# The Fermi velocity and density of states near the Fermi level of crystals of space group Pmmm

Using LDA in GPAW, we obtain the Fermi velocity and density of states near the Fermi level of 13 crystals of space group Pmmm. The table below lists the results. The mean atomic mass in the table is not a result of the calculations but follows from the formula.

| crystal | mean Fermi velocity (×10⁵ m/s) | DOS within 0.2 eV of the Fermi level (states/eV per atom) | mean atomic mass (u) |
|---|---|---|---|
| Al3Ni | 8.05 | 0.373 | 34.91 |
| TaNbSi2 | 7.32 | 0.470 | 82.51 |
| TaNbW2 | 7.05 | 0.624 | 160.38 |
| TiTaRe2 | 6.26 | 0.502 | 150.31 |
| HfTaSi2 | 6.05 | 0.495 | 103.90 |
| ZrWSi2 | 5.49 | 0.548 | 82.81 |
| TiTaSi2 | 5.32 | 0.533 | 71.25 |
| TiMoSi2 | 5.02 | 0.516 | 50.00 |
| TiTaNb2 | 4.21 | 1.581 | 103.66 |
| NbCoIrRu | 4.16 | 0.839 | 111.28 |
| TaCoIrRu | 4.01 | 0.848 | 133.29 |
| NbCoNiIr | 2.63 | 0.791 | 100.69 |
| Fe2CoNi | 2.07 | 1.567 | 57.33 |

The Fermi velocity is highest for Al3Ni, at 8.05 ×10⁵ m/s, and lowest for Fe2CoNi, at 2.07 ×10⁵ m/s. In most cases, a crystal with a higher Fermi velocity has a lower density of states near the Fermi level.

An exception is TaNbW2: its Fermi velocity of 7.05 ×10⁵ m/s is higher than that of TiMoSi2 (5.02 ×10⁵ m/s), while its density of states near the Fermi level of 0.624 states/eV per atom is higher than that of TiMoSi2 (0.516 states/eV per atom). Another exception appears with TiTaNb2 and NbCoNiIr. The Fermi velocity of TiTaNb2 is higher, 4.21 ×10⁵ m/s compared with 2.63 ×10⁵ m/s for NbCoNiIr, but its density of states near the Fermi level (1.581 states/eV per atom) is higher than that of NbCoNiIr (0.791 states/eV per atom). The mean Fermi velocity is 3.22 ×10⁵ m/s among the 4 crystals that contain cobalt and 6.09 ×10⁵ m/s among the others.